# Table: minimum direct gap, formation energy, maximum zone-centre phonon frequency without LO shift and minimum optical phonon frequency of crystals that contain tin

I've put the minimum direct gap, formation energy, maximum zone-centre phonon frequency without LO shift and minimum optical phonon frequency of 10 crystals that contain tin into the table below. The figures come from PBE calculations run in the unnamed plane-wave code.

| crystal | structure | minimum direct gap (eV) | formation energy (eV/atom) | max. phonon at Γ, no LO shift (cm⁻¹) | min. optical phonon at Γ (cm⁻¹) |
|---|---|---|---|---|---|
| GeSn2N4 | I-42d | 0.4 | 0.27 | 744 | 84.2 |
| ZnSnPb4Te6 | P-3m1 | 0.5 | -0.33 | 125 | -27.6 |
| Sn4SeS7 | R3m | 1.0 | -0.37 | 300 | 57.5 |
| Zr3Sn3N8 | Imm2 | 0.9 | -0.55 | 744 | 65.0 |
| Mg2SnSe3 | P-3m1 | 0.9 | -0.93 | 287 | 60.9 |
| K2SnPbBr6 | P4/mmm | 1.0 | -1.24 | 151 | -52.2 |
| K2SnBr6 | Fm-3m | 1.2 | -1.27 | 202 | -31.6 |
| ZrSnPb2O6 | I4mm | 2.7 | -1.92 | 752 | -77.7 |
| HfZn2SnO6 | R3 | 2.5 | -2.03 | 691 | 40.7 |
| Ba2SrSn3O9 | Cmmm | 0.9 | -2.16 | 716 | -44.2 |

Broadly, the larger the minimum direct gap, the lower the formation energy, though the rule is not strict. Take K2SnBr6 and Ba2SrSn3O9, which do not fit: the minimum direct gap of K2SnBr6 is larger (1.2 eV, against 0.9 eV for Ba2SrSn3O9), whilst its formation energy is higher (-1.27 eV/atom, against -2.16 eV/atom). Split the table into the 3 crystals that contain oxygen and the rest, and the mean formation energy is -2.04 eV/atom in the first group and -0.63 eV/atom in the second. GeSn2N4 has the highest formation energy in the table, at 0.27 eV/atom, and Ba2SrSn3O9 the lowest, at -2.16 eV/atom.

If you spot a minus sign among the phonon frequencies, that mode is imaginary, and it shows the structure is unstable in the form we've modelled.